Calculated surface energy, density of states near the Fermi level and work function for 13 films that contain platinum. Method: LDA. Code: Quantum ESPRESSO.

\begin{tabular}{lrrrrr}
\hline
crystal & crystal structure & film & surface energy (J/m²) & DOS within 0.2 eV of the Fermi level (states/eV per atom) & work function (eV) \\
\hline
Ni3CuPt2(001) & P2/m & 18.7 Å & 2.03 & 1.69 & 5.76 \\
CuPt(110) & P4mm & 5.8 Å & 2.38 & 0.93 & 5.66 \\
NiPt(10-10) & R-3m & 6.2 Å & 2.51 & 1.76 & 5.60 \\
PdPt(100) & P4/nmm & 5.5 Å & 2.43 & 1.99 & 5.59 \\
Pd2Pt4Ge3(010) & Amm2 & 5.8 Å & 1.77 & 0.50 & 5.39 \\
Cu4Pt(10-11) & R-3m & 4.5 Å & 2.09 & 0.38 & 5.12 \\
NiPtSi2(110) & P4mm & 9.2 Å & 1.01 & 0.21 & 5.09 \\
PtIrGe2(100) & Pmn2\_1 & 9.1 Å & 1.94 & 0.50 & 5.08 \\
Pt2SiGe(100) & Pmn2\_1 & 7.2 Å & 1.66 & 0.40 & 5.08 \\
CdNiPt2(010) & C2/m & 8.3 Å & 2.15 & 1.44 & 5.04 \\
Al5Ni2Cu2Pt(11-20) & P3m1 & 7.9 Å & 1.74 & 0.39 & 4.78 \\
Al4CuPt(100) & I422 & 12.1 Å & 1.64 & 0.40 & 4.49 \\
CaHfPt2(010) & Amm2 & 8.5 Å & 1.56 & 0.64 & 3.85 \\
\hline
\end{tabular}

Crystals with a higher surface energy mostly have a higher density of states near the Fermi level too. Not without exceptions. Not all pairs follow. For Cu4Pt(10-11), surface energy is 2.09 J/m² and density of states near the Fermi level is 0.38 states/eV per atom. For CaHfPt2(010), surface energy is 1.56 J/m² and density of states near the Fermi level is 0.64 states/eV per atom. So the higher surface energy comes with the lower density of states near the Fermi level here. Density of states near the Fermi level runs from 0.21 states/eV per atom for NiPtSi2(110) up to 1.99 states/eV per atom for PdPt(100).